**Calculated maximum shift of a host atom, defect formation energy and outward shift of the neighbours of point defects in crystals that contain tellurium**

We start from a table of 8 point defects in crystals that contain tellurium. For each one it gives the maximum shift of a host atom, defect formation energy and outward shift of the neighbours, as calculated with PET-OMat-S+D3(BJ) in UPET 0.3.1.

| crystal | crystal structure | defect | max. shift of a host atom (Å) | defect formation energy (eV) | mean outward shift of neighbours (Å) |
|---|---|---|---|---|---|
| GaIn3Te2Se2 | P3m1 | Ga vacancy, cell of 31 atoms | 1.06 | 1.8 | -0.580 |
| Zn6TeSeS4 | P3m1 | Zn vacancy (site 3 of 6), cell of 35 atoms | 0.26 | 2.7 | -0.091 |
| BiSbTe3 | P2_1/m | Te vacancy (next to 3 Bi and 3 Sb), cell of 29 atoms | 0.28 | 1.9 | -0.083 |
| In2TeSe | R3m | Se-on-Te antisite, cell of 28 atoms | 0.09 | -0.5 | -0.073 |
| BiSb5Te6Se3 | Cm | Se-on-Sb antisite (site 1 of 5), cell of 30 atoms | 0.31 | 0.9 | -0.031 |
| In4TeSe2S | R3m | S-on-In antisite (site 1 of 4), cell of 32 atoms | 0.67 | 1.8 | -0.028 |
| MnZnTe2 | P-4m2 | Mn-on-Zn antisite, cell of 32 atoms | 0.05 | 0.8 | 0.051 |
| MgZn2CdTe2Se2 | Cmm2 | Mg-on-Zn antisite, cell of 32 atoms | 0.11 | -1.0 | 0.090 |

In this set, no crystal has an outward shift of the neighbours above that of the Mg-on-Zn antisite in MgZn2CdTe2Se2 (0.090 Å), and none has one below that of the Ga vacancy in GaIn3Te2Se2 (-0.580 Å). If we order the crystals by defect formation energy, the outward shift of the neighbours mostly falls along the list. Not every pair follows this. Although the S-on-In antisite in In4TeSe2S has a higher defect formation energy than the Se-on-Te antisite in In2TeSe (1.8 eV against -0.5 eV), its outward shift of the neighbours is larger (-0.028 Å against -0.073 Å). Splitting the table helps: the 3 crystals that contain indium average -0.227 Å in outward shift of the neighbours, while the others average -0.013 Å. All defects here are neutral. Their energies refer to atoms exchanged with the pure elements.